Calculated values of density, density of states near the Fermi level and minimum optical phonon frequency are given for 16 crystals that contain germanium. All calculations were carried out in the unnamed plane-wave code at the PBE level.

```
crystal     structure  density (g/cm³)  DOS within 0.2 eV of the Fermi level (states/eV per atom)  min. optical phonon at Γ (cm⁻¹)
FeNi4Ir2Ge     P4/mmm            12.50                                                      0.808                            76.31
Hf3Ge2       P6_3/mmc            10.00                                                      0.701                           -31.15
MnNi2Ge       Heusler             8.31                                                      0.672                           131.20
LuNi2Ge2       I4/mmm             9.16                                                      0.648                            68.98
GeSn             Fmmm             6.58                                                      0.402                            32.43
PtGe2            Pnnm            10.33                                                      0.373                            72.40
NiPtSiGe       P2_1/m            10.05                                                      0.372                            84.87
NiPdGe2        Pmn2_1             8.45                                                      0.331                            81.70
GePb2           I-4m2             7.32                                                      0.322                            13.33
Ni2SiGe        P2_1/m             6.97                                                      0.315                           119.42
Ni2SiGe        Pmc2_1             6.98                                                      0.305                           119.13
Na2Au2GePb         Cm             8.40                                                      0.281                            38.80
SiGe2C           Pmm2             4.71                                                      0.229                           129.30
Ru2SiGe        P4/mmm             9.43                                                      0.171                           126.89
SiGe2Pb           R3m             5.79                                                      0.160                            43.77
Ge2SnPb           R3m             6.16                                                      0.130                            34.92
```

From these values, no systematic dependence of the density of states near the Fermi level on the minimum optical phonon frequency can be identified. At the upper end of the range of minimum optical phonon frequency lies MnNi2Ge with 131.20 cm⁻¹. At the lower end lies Hf3Ge2 with -31.15 cm⁻¹.

It should be understood that a negative frequency in the table represents an imaginary one. Such a mode shows that the structure, as given, is not stable.